Minimum optical phonon frequency, bulk modulus and minimum direct gap of crystals that contain sulfur

This table collects minimum optical phonon frequency, bulk modulus and minimum direct gap for 6 crystals that contain sulfur, each calculated with PBEsol in VASP 6.6.1.

```
crystal,structure,min. optical phonon at Γ (cm⁻¹),bulk modulus (GPa),minimum direct gap (eV)
Zn3HgSe2S2,Pmm2,29,67.28,0.649
Mg4Ta2S9,P-3c1,35,74.60,0.992
Zn5TeSeS3,Imm2,43,65.66,1.120
KBiS2,R-3m,72,42.04,1.712
NbAg3S4,P-43m,50,29.76,1.993
Na6SeS2,I4/mmm,81,28.05,2.212
```

Crystals with a larger minimum direct gap mostly have a higher minimum optical phonon frequency as well. Compare NbAg3S4 with KBiS2. NbAg3S4 has the larger minimum direct gap, 1.993 eV against 1.712 eV, and still its minimum optical phonon frequency of 50 cm⁻¹ is lower than the 72 cm⁻¹ of KBiS2.